# Results for point defects in crystals that contain arsenic: maximum shift of a host atom and outward shift of the neighbours

The table lists the maximum shift of a host atom and outward shift of the neighbours of 16 point defects in crystals that contain arsenic, calculated with PBEsol in VASP 6.6.1.

```
crystal,crystal structure,defect,max. shift of a host atom (Å),mean outward shift of neighbours (Å)
ZrCuSiAs,P4/nmm,"As-on-Cu antisite, cell of 32 atoms",0.216,0.10
Ag3AsS3,R3c,"S vacancy, cell of 27 atoms",1.364,-0.48
In5Sb3As2,R3m,"In vacancy (site 5 of 5), cell of 29 atoms",2.338,-0.65
AlIn4As3P2,R3m,"Al-on-P antisite (next to 1 Al and 3 In), cell of 30 atoms",0.137,0.08
AlInBiAs,Pmm2,"In-on-Al antisite, cell of 32 atoms",0.152,0.14
AlGaInSb2As,Pm,"As-on-Sb antisite (site 2 of 4), cell of 24 atoms",0.146,-0.12
Al3As2P,Cc,"Al vacancy (site 2 of 3), cell of 35 atoms",0.261,-0.17
B2AsN,Pm,"N-on-As antisite (site 1 of 3), cell of 24 atoms",0.365,-0.12
AlInAsP,R3m,"Al-on-P antisite (next to 1 Al and 3 In), cell of 32 atoms",0.226,0.10
AlGa2In2As5,R3m,"Ga vacancy (site 2 of 2), cell of 29 atoms",0.846,-0.34
Fe4SbAs,P4mm,"Fe vacancy (next to 4 As, 4 Fe and 1 Sb), cell of 23 atoms",0.212,-0.04
GaIn2As3,P3m1,"Ga vacancy, cell of 23 atoms",0.619,-0.25
Ga5InAs4P2,Pm,"As-on-Ga antisite (site 5 of 5), cell of 24 atoms",0.195,0.10
AlAs,zinc blende,"As-on-Al antisite, cell of 32 atoms",0.132,0.13
AlGa4As5,Imm2,"As vacancy (next to 2 Al and 2 Ga), cell of 29 atoms",0.343,-0.30
GaIn4As5,R3m,"As vacancy (site 1 of 5), cell of 29 atoms",0.367,-0.35
```

Of all entries, the In vacancy in In5Sb3As2 has the largest maximum shift of a host atom, at 2.338 Å, and the As-on-Al antisite in AlAs the smallest, at 0.132 Å. A tendency is seen for the outward shift of the neighbours to be smaller where the maximum shift of a host atom is larger. One deviation is found for the Al-on-P antisite in AlInAsP and the As-on-Sb antisite in AlGaInSb2As. The maximum shift of a host atom is 0.226 Å for the Al-on-P antisite in AlInAsP and 0.146 Å for the As-on-Sb antisite in AlGaInSb2As, while the outward shift of the neighbours is 0.10 Å and −0.12 Å, so the outward shift of the neighbours of the Al-on-P antisite in AlInAsP is larger despite its larger maximum shift of a host atom.